For this table we took 12 crystals that contain bismuth and ran r2SCAN calculations in the unnamed plane-wave code to get their volumes per atom. The mean atomic mass was simply worked out from each formula and was not part of the calculated results.

```
crystal       structure  volume per atom (Å³)  mean atomic mass (u)
RbBiF6              R-3                  16.7                    51
BiVO4            I4_1/a                  12.7                    54
Ba2TaBiO6         Fm-3m                  15.9                    76
Ga3BiAs2           P3m1                  25.7                    95
Ni3Bi        Cu3Au type                  13.6                    96
Sr3BiN            Pm-3m                  28.5                    97
Pb5Bi2Te2S6       P-3m1                  28.4                   127
BiTe3        Cu3Au type                  29.6                   148
In4Bi3Sb          P-4m2                  37.7                   151
BiTe          CsCl type                  29.8                   168
Bi2Te          I4_1/amd                  35.4                   182
TlBi2            P6/mmm                  31.9                   207
```

Of all the crystals, In4Bi3Sb had the largest volume per atom, 37.7 Å³, and BiVO4 had the smallest volume per atom, 12.7 Å³. We saw volume per atom follow mean atomic mass in the main, so that a higher mean atomic mass usually went with a larger volume per atom. One exception was Ni3Bi against RbBiF6. Ni3Bi had the higher mean atomic mass (96 u against 51 u), yet its volume per atom was smaller, 13.6 Å³ against 16.7 Å³. Averaged over the 4 crystals that contain tellurium, the volume per atom came to 30.8 Å³, and over the rest to 22.8 Å³. Ni3Bi and Sr3BiN had nearly the same mean atomic mass, 96 u and 97 u, but clearly different volumes per atom, 13.6 Å³ and 28.5 Å³.